The table below gives the maximum atomic spin moments of 11 crystals with the Heusler structure, calculated with WC in GPAW 26.7.0. The crystal structures had been relaxed with PBEsol before these calculations. The mean atomic mass is not a result of the calculations. It follows directly from the formula.

```
crystal  max. spin moment of an atom (μB)  mean atomic mass (u)
HfCo2Sn                               1.0                   104
FeCo2Sn                               2.7                    73
VNi2Sn                                0.6                    72
FeRu2Sn                               3.0                    94
VMn2Sn                                0.7                    70
FePd2Pt                               3.1                   116
MnCo2Sn                               3.0                    73
Ni2CuAg                               0.1                    72
VFe2Sn                                0.6                    70
VCo2Sn                                1.0                    72
FeOs2Sn                               2.9                   139
```

Crystals with a higher mean atomic mass tend to have a larger maximum atomic spin moment as well. Compare HfCo2Sn with MnCo2Sn: the mean atomic mass is 104 u for HfCo2Sn and 73 u for MnCo2Sn, so HfCo2Sn has the higher mean atomic mass. Its maximum atomic spin moment, however, is smaller, 1.0 μB against 3.0 μB.

The same kind of exception appears for Ni2CuAg and VMn2Sn. Of the two, Ni2CuAg has the higher mean atomic mass, 72 u against 70 u, but its maximum atomic spin moment is smaller: 0.1 μB against 0.7 μB for VMn2Sn. The 4 crystals that contain vanadium have a mean maximum atomic spin moment of 0.7 μB, while the others have a mean of 2.3 μB. At 3.1 μB, the maximum atomic spin moment of FePd2Pt is the largest in the set. At the other end is Ni2CuAg, with 0.1 μB.